The following table gives calculated values of maximum atomic spin moment and density of states near the Fermi level for 8 films that contain silver. All values were obtained with PBEsol in VASP 6.6.1.

| crystal | crystal structure | film | max. spin moment of an atom (μB) | DOS within 0.2 eV of the Fermi level (states/eV per atom) |
|---|---|---|---|---|
| CrAgTeSe(11-20) | R3m | 8.6 Å | 3.082 | 0.44 |
| CoCu2Ag(11-20) | P3m1 | 3.9 Å | 1.879 | 0.62 |
| Co2Ag(110) | I4/mmm | 9.4 Å | 1.782 | 0.88 |
| CoAg2Sn(110) | F-43m | 4.5 Å | 1.091 | 1.08 |
| CoAgIr(100) | Imm2 | 5.4 Å | 2.039 | 1.20 |
| Ni2CuAg(001) | – | 8 Å, Ag at the surface | 0.332 | 1.24 |
| Ti2Ag3(001) | – | 10 Å, Ti at the surface | 0.770 | 1.28 |
| NiAg(110) | CsCl type | 4.2 Å | 0.504 | 1.66 |

Of the crystals listed, CrAgTeSe(11-20) has the largest maximum atomic spin moment, at 3.082 μB, and Ni2CuAg(001) the smallest maximum atomic spin moment, at 0.332 μB. As a rule, though with some exceptions, the crystals with a larger maximum atomic spin moment are those with a lower density of states near the Fermi level. One departure concerns CoAgIr(100) and Co2Ag(110). With a maximum atomic spin moment of 2.039 μB, CoAgIr(100) exceeds Co2Ag(110) (1.782 μB), while its density of states near the Fermi level, at 1.20 states/eV per atom, is higher than that of Co2Ag(110), at 0.88 states/eV per atom.